## Calculated distance to the site's neighbours, substitution energy and change in volume per atom for point defects in crystals that contain oxygen

Below you find the distance to the site's neighbours, substitution energy and change in volume per atom of 6 point defects in crystals that contain oxygen. None of these values were measured. They were calculated with BEEF-vdW in VASP 6.6.1.

| crystal | crystal structure | defect | mean distance to neighbours (Å) | substitution energy (eV) | change in volume (%) |
|---|---|---|---|---|---|
| ZnO | wurtzite | Se-doped, cell of 36 atoms | 2.293 | 4.459 | 2.54 |
| IrO2 | P4_2/mnm | Be-doped, cell of 24 atoms | 1.912 | -2.494 | -3.37 |
| SiO2 | P3_221 | Pd-doped, cell of 54 atoms | 1.939 | 11.146 | 1.78 |
| SrRu2O6 | P-31m | N-doped, cell of 27 atoms | 1.820 | 2.917 | 0.18 |
| Y2Si2O7 | C2/m | Hf-doped, cell of 33 atoms | 2.190 | 2.943 | -1.65 |
| MgAl2O4 | Cmcm | P-doped, cell of 70 atoms | 2.266 | 9.274 | 2.96 |

A pattern appears when we sort by substitution energy. As the substitution energy becomes higher, the change in volume per atom mostly becomes larger. Some crystals may break the pattern. Take Pd-doped SiO2 and Se-doped ZnO as a counterexample. Their substitution energy values are 11.146 eV and 4.459 eV. Their change in volume per atom values are 1.78 % and 2.54 %. So Pd-doped SiO2 has the higher substitution energy, but its change in volume per atom is smaller. Let us start with the substitution energy. Pd-doped SiO2 has the highest substitution energy in the table, at 11.146 eV. Be-doped IrO2 has the lowest, at -2.494 eV.